Lattice parameter a, density and minimum optical phonon frequency computed for a set of crystals of space group Fm-3m

Computed values of the lattice parameter a, density and minimum optical phonon frequency are given for 11 crystals of space group Fm-3m. We used rigid-ion Morse within LAMMPS 22 Jul 2025.

| crystal | a (Å) | density (g/cm³) | min. optical phonon at Γ (cm⁻¹) |
|---|---|---|---|
| BaSrGe2O6 | 7.748 | 6.66 | 150 |
| Ba2SiGeO6 | 7.756 | 6.71 | −64 |
| Ba2TiSnO6 | 8.123 | 6.66 | 125 |
| BaCaTi2O6 | 7.864 | 5.04 | 45 |
| Mg2ZrSnO6 | 8.113 | 4.41 | −245 |
| Ca2TiSnO6 | 7.859 | 4.69 | −190 |
| SrMgTi2O6 | 7.743 | 4.35 | −172 |
| Mg2ZrTiO6 | 7.929 | 3.78 | −250 |
| SrCaSn2O6 | 8.084 | 5.80 | −165 |
| Ba2TiSiO6 | 7.841 | 6.15 | 123 |
| Sr6GeO8 | 10.061 | 4.74 | 80 |

Among these crystals, the minimum optical phonon frequency is highest for BaSrGe2O6 (150 cm⁻¹). It is lowest for Mg2ZrTiO6 (−250 cm⁻¹). In most cases, the crystals with a higher minimum optical phonon frequency also have a higher density. Ba2TiSiO6 and Ba2SiGeO6 form an exception. Ba2TiSiO6 leads in minimum optical phonon frequency, with 123 cm⁻¹ against −64 cm⁻¹. Its density is lower nonetheless, with 6.15 g/cm³ against 6.71 g/cm³. Sr6GeO8 and SrCaSn2O6 form one more exception. The higher minimum optical phonon frequency belongs to Sr6GeO8 (80 cm⁻¹, compared with −165 cm⁻¹ for SrCaSn2O6). The density of Sr6GeO8, at 4.74 g/cm³, is lower than the 5.80 g/cm³ found for SrCaSn2O6. For the 3 crystals that contain magnesium, the minimum optical phonon frequency averages −222 cm⁻¹. For the others, it averages 13 cm⁻¹. In the table, imaginary phonon frequencies are listed as negative values. Their presence shows that the structure is unstable as given.